Here are calculated values for 13 crystals that contain nickel, covering volume per atom and density, obtained with PET-OMat-S using UPET. The mean atomic mass given in the table is derived from the formula alone.

```
crystal	mean atomic mass (u)	volume per atom (Å³)	density (g/cm³)
NiTeSe (P3m1)	88	20.414	7.19
MnNi2Sb (P4/mmm)	74	14.383	8.49
Co3NiCu (Imm2)	60	11.024	9.01
Co3Ni3Pd (R3)	66	11.502	9.47
CeNi2As2 (I4/mmm)	81	16.727	8.09
LiNiO2 (P4/mmm)	24	8.496	4.77
MnFe2Ni3 (Pmmm)	57	11.409	8.31
Al5Ni2Cu2Rh (Cm)	48	13.825	5.79
NiPtGe2 (Pm)	100	15.322	10.81
NiAuSnSb (P3m1)	124	20.447	10.07
NiCu2Ag3Sn2 (Amm2)	93	16.750	9.25
In7Ni4Cu3 (P3m1)	88	20.110	7.25
Mn3Ni8Pt (P4/mmm)	69	11.709	9.80
```

On the whole, a larger volume per atom goes along with a higher mean atomic mass in this set. The trend breaks for NiTeSe relative to NiPtGe2, where a larger volume per atom (20.414 Å³ rather than 15.322 Å³) comes with a mean atomic mass that is lower, namely 88 u rather than 100 u. Al5Ni2Cu2Rh versus Co3NiCu breaks the pattern too. Although Al5Ni2Cu2Rh is the one with the larger volume per atom (13.825 Å³, where Co3NiCu has 11.024 Å³), its mean atomic mass is lower, with 48 u for Al5Ni2Cu2Rh compared with 60 u for Co3NiCu. The volume per atom spans from 8.496 Å³ for LiNiO2 up to 20.447 Å³ for NiAuSnSb. Whether all of these crystals can actually be made is not something these calculations can answer, and some have so far existed only on paper.